### Computed formation energy, lattice parameter b, lattice parameter a and band gap in crystals of space group I222

Calculations with PBE in SIESTA 5.4.2 give the formation energy, lattice parameter b, lattice parameter a and band gap of the 8 crystals of space group I222 listed here.

| crystal | formation energy (eV/atom) | b (Å) | a (Å) | band gap (eV) |
|---|---|---|---|---|
| Hf2Ti4SiGeO16 | -2.90 | 9.8596 | 5.38 | 2.3 |
| ZrHf4GeO12 | -2.93 | 10.4665 | 6.05 | 4.4 |
| Cs4MnCoS4 | -1.06 | 7.3175 | 6.39 | 0.2 |
| GaInS2 | -0.57 | 7.7101 | 6.43 | 0.3 |
| Na4VSbAs4 | -0.36 | 7.0265 | 6.61 | 0.9 |
| Na4NbSbAs4 | -0.37 | 7.1624 | 6.78 | 1.3 |
| Na4TaSbAs4 | -0.35 | 7.1641 | 6.79 | 1.3 |
| GaInTe2 | -0.29 | 8.3923 | 7.04 | 0.0 |

Crystals with a larger lattice parameter a tend to have a higher formation energy as well. The trend does not hold everywhere. Compared with Hf2Ti4SiGeO16, ZrHf4GeO12 has a larger lattice parameter a (6.05 Å against 5.38 Å), but its formation energy is lower (-2.93 eV/atom against -2.90 eV/atom).

Calculations of this kind do not show whether all of these crystals can be made, and some of them exist only on paper.